We calculate the band gaps of 11 crystals that contain zinc with LDA in FLEUR, and the following table reports the results. We take the crystal structures from relaxations carried out beforehand with PBEsol. The mean atomic mass does not come from the calculations. It follows directly from the formula. The band gaps from LDA tend to be smaller than those found by measurement.

```json
[
  {"crystal": "MgZn3S4 (P-43m)", "band gap (eV)": 2.186, "mean atomic mass (u)": 43.59},
  {"crystal": "Zn3HgS4 (P3m1)", "band gap (eV)": 0.715, "mean atomic mass (u)": 65.62},
  {"crystal": "LiZnSb (half-Heusler)", "band gap (eV)": 0.622, "mean atomic mass (u)": 64.69},
  {"crystal": "CsZnF3 (cubic perovskite)", "band gap (eV)": 3.636, "mean atomic mass (u)": 51.06},
  {"crystal": "ZnPbBi2O6 (R3)", "band gap (eV)": 1.715, "mean atomic mass (u)": 78.65},
  {"crystal": "ZnPtF6 (R-3)", "band gap (eV)": 2.073, "mean atomic mass (u)": 46.81},
  {"crystal": "MgZn3Se4 (P-4m2)", "band gap (eV)": 1.351, "mean atomic mass (u)": 67.04},
  {"crystal": "Cu2ZnSnSe4 (I-42m)", "band gap (eV)": 0.000, "mean atomic mass (u)": 78.38},
  {"crystal": "ZnSnAs2 (I-42d)", "band gap (eV)": 0.000, "mean atomic mass (u)": 83.48},
  {"crystal": "ZnPt (NiAs type)", "band gap (eV)": 0.000, "mean atomic mass (u)": 130.23},
  {"crystal": "Zn2CdS3 (I-4m2)", "band gap (eV)": 1.433, "mean atomic mass (u)": 56.56}
]
```

- The mean atomic mass hardly separates ZnPbBi2O6 from Cu2ZnSnSe4 (78.65 u against 78.38 u), but the band gap does: 1.715 eV for ZnPbBi2O6, 0.000 eV for Cu2ZnSnSe4.
- The mean atomic mass and the band gap largely run against each other: where the mean atomic mass is higher, the band gap is usually smaller.
- Compare ZnPbBi2O6 with LiZnSb. The mean atomic mass of ZnPbBi2O6 is higher (78.65 u against 64.69 u), while its band gap is larger (1.715 eV against 0.622 eV).